Sheets that contain hafnium: layer spacing and energy above the bulk

Each row of the table is one of 9 sheets that contain hafnium. The columns hold layer spacing and energy above the bulk. These were obtained from calculations with PBE+D3(BJ) in VASP 6.6.1.

```
crystal          form  layer spacing (Å)  energy above the bulk (J/m²)
ZrHfS4       2 layers              5.767                         0.421
ZrHfSe2S2    3 layers              5.919                         0.438
Hf2Sn2Se3S5  2 layers              5.936                         0.386
ZrHfTeS3     2 layers              6.169                         0.411
ZrHfTeSe3    2 layers              6.269                         0.461
ZrHfTe2Se2   2 layers              6.463                         0.483
ZrHfNbTe6    2 layers              6.595                         0.627
HfSbCl       3 layers              7.568                         0.427
ZrHfTeO3     2 layers              8.225                         0.389
```

For ZrHfTeO3, the layer spacing is 8.225 Å. No other crystal in the table reaches this value. At the other end, ZrHfS4 has the smallest layer spacing, 5.767 Å. Knowing the energy above the bulk of a crystal in this table says little about its layer spacing. Consider the 4 crystals that contain sulfur. Their layer spacing averages 5.948 Å. The remaining crystals average 7.024 Å. ZrHfS4 and HfSbCl stand close together in energy above the bulk, at 0.421 J/m² and 0.427 J/m². In layer spacing they are clearly apart, at 5.767 Å and 7.568 Å.